**Crystals that contain scandium: calculated band gaps**

The following table reports calculated values of the band gaps for 16 crystals that contain scandium, obtained at the LAK level in VASP. The crystal structures used here had previously been relaxed with PBEsol. Unlike the other entries, the mean atomic mass is taken from the formula rather than from the calculations.

| crystal | structure | mean atomic mass (u) | band gap (eV) |
|---|---|---|---|
| ScAlN2 | I4_1/amd | 24.99 | 1.628 |
| Sc2CrN2O2 | P-6m2 | 28.85 | 0.000 |
| Sc2AlInO6 | R3 | 32.77 | 4.490 |
| Sc2RuN2O2 | P-6m2 | 35.86 | 0.000 |
| SrSc2SnO6 | R32 | 39.22 | 2.037 |
| Sc3Ga2InN6 | Cm | 39.43 | 1.964 |
| ScGa2InO6 | P-3m1 | 39.52 | 3.029 |
| YScN2 | Cm | 40.47 | 0.615 |
| RbScO2 | R-3m | 40.61 | 3.944 |
| Sc2InN3 | I4/mmm | 41.13 | 1.139 |
| ScAlIn2N4 | R3m | 44.70 | 2.419 |
| SrSc2HfO6 | Imm2 | 45.20 | 4.590 |
| Sc2SnPbO6 | R-3 | 51.18 | 3.911 |
| YSc3In2P6 | C2/m | 53.27 | 0.000 |
| Sc4In2SbAs | P4/mmm | 75.77 | 0.000 |
| ScHfAg2 | P4/mmm | 109.80 | 0.000 |

With almost matching mean atomic masses of 44.70 u and 45.20 u, ScAlIn2N4 and SrSc2HfO6 nonetheless differ distinctly in band gap (2.419 eV versus 4.590 eV). The band gaps do not follow the mean atomic masses in any recognisable way across these crystals. Those 8 crystals in the table that contain oxygen show a mean band gap of 2.750 eV, the rest one of 0.971 eV.